Below are 8 films with (010) faces that contain arsenic with their band gap, electron affinity, surface energy and ionisation energy, as calculated in VASP 6.6.1 with PBE.

```
crystal,crystal structure,film,band gap (eV),electron affinity (eV),surface energy (J/m²),ionisation energy (eV)
AlGa4As5(010),Cm,6.1 Å,0.351,4.731,0.6,5.081
Ga4As3P(010),Cm,6.0 Å,0.376,4.724,0.6,5.100
Al2Ga2InAs5(010),Cm,6.2 Å,0.414,4.724,0.6,5.139
AlGa2SbAs2(010),Imm2,18.8 Å,0.565,4.138,0.5,4.702
AlGa2Sb2As(010),Imm2,8.6 Å,0.749,3.914,0.5,4.664
AlGa3Bi2As2(010),Cm,4.3 Å,1.121,3.680,0.3,4.802
GaIn2Sb2As(010),Cm,4.5 Å,1.151,3.766,0.3,4.918
In4As2PN(010),Cm,4.1 Å,1.600,3.760,0.4,5.360
```

In terms of band gap, AlGa4As5(010) sits at the low end with 0.351 eV and In4As2PN(010) at the high end with 1.600 eV. On the whole, the electron affinity and the band gap move in opposite directions: a larger electron affinity tends to come with a smaller band gap. The trend breaks for GaIn2Sb2As(010) and AlGa3Bi2As2(010). GaIn2Sb2As(010) has an electron affinity of 3.766 eV and AlGa3Bi2As2(010) one of 3.680 eV, yet the band gap is 1.151 eV for GaIn2Sb2As(010) and 1.121 eV for AlGa3Bi2As2(010), so larger for GaIn2Sb2As(010). If we split the table, the 3 crystals that contain indium average 1.055 eV in band gap, and the remaining ones 0.632 eV.